Calculations with PBE in the unnamed code gave the mean nearest-neighbour distance, density and formation energy of 9 crystals of space group I-4m2, which are listed here. The column of mean atomic mass follows from composition alone. PBE usually gives volumes slightly larger than measured, and therefore densities slightly too low.

| crystal | mean atomic mass (u) | mean nearest-neighbour distance (Å) | density (g/cm³) | formation energy (eV/atom) |
|---|---|---|---|---|
| TiVO4 | 27 | 1.93 | 3.984 | −2.658 |
| TiNbO4 | 34 | 2.01 | 4.511 | −2.766 |
| CsRbHgPdI6 | 129 | 3.00 | 4.838 | −0.891 |
| FeSbO4 | 40 | 2.00 | 5.220 | −1.269 |
| TiTaO4 | 49 | 2.00 | 6.388 | −2.838 |
| PbSb2Te4 | 137 | 3.08 | 6.420 | −0.085 |
| GeBiSbTe4 | 131 | 3.05 | 6.530 | −0.031 |
| GaIn2Sn3 | 109 | 3.00 | 6.738 | 0.077 |
| HfCoNiSi2 | 70 | 2.38 | 8.629 | −0.734 |

The mean atomic mass and the mean nearest-neighbour distance generally rise together across the table. TiTaO4 and TiNbO4 run against this tendency: TiTaO4 has the higher mean atomic mass (49 u against 34 u), yet its mean nearest-neighbour distance is smaller (2.00 Å against 2.01 Å).